## Work function, density of states near the Fermi level and mean nearest-neighbour distance in films with (100) faces

For 10 films with (100) faces, the table gives the work function, density of states near the Fermi level and mean nearest-neighbour distance as calculated with PBEsol in SIESTA 5.4.2.

```
crystal          crystal structure                    film  work function (eV)  DOS within 0.2 eV of the Fermi level (states/eV per atom)  mean nearest-neighbour distance (Å)
ZnCu2(100)                  I4/mmm                   3.9 Å                3.94                                                      0.348                                 2.49
RuAsN(100)                  Pmn2_1                   5.7 Å                4.72                                                      0.379                                 1.93
NiPdGe2(100)                Pmn2_1                   5.3 Å                4.33                                                      0.432                                 2.37
NbMo(100)                     P2/m                   3.7 Å                3.47                                                      1.149                                 2.46
TiNbO4(100)                   Cmmm                  13.2 Å                4.79                                                      0.455                                 1.91
TiCu(100)                   P4/nmm                   9.4 Å                3.13                                                      0.825                                 2.53
WO2(100)                    rutile                  10.0 Å                5.76                                                      0.338                                 1.93
CoNiSi4(100)                  C2/m                  18.5 Å                4.87                                                      0.198                                 2.29
KMg3Hg2Bi3(100)                  –  7 Å, Hg at the surface                3.97                                                      0.678                                 3.05
TiPtSi2(100)                Pmn2_1                   6.0 Å                4.55                                                      0.603                                 2.49
```

The density of states near the Fermi level is highest for NbMo(100) and lowest for CoNiSi4(100): 1.149 states/eV per atom against 0.198 states/eV per atom. On the whole, the crystals with the higher density of states near the Fermi level have the smaller work function. The tendency fails for TiNbO4(100) against ZnCu2(100): the density of states near the Fermi level of TiNbO4(100) is higher (0.455 states/eV per atom versus 0.348 states/eV per atom), and still its work function is larger (4.79 eV versus 3.94 eV).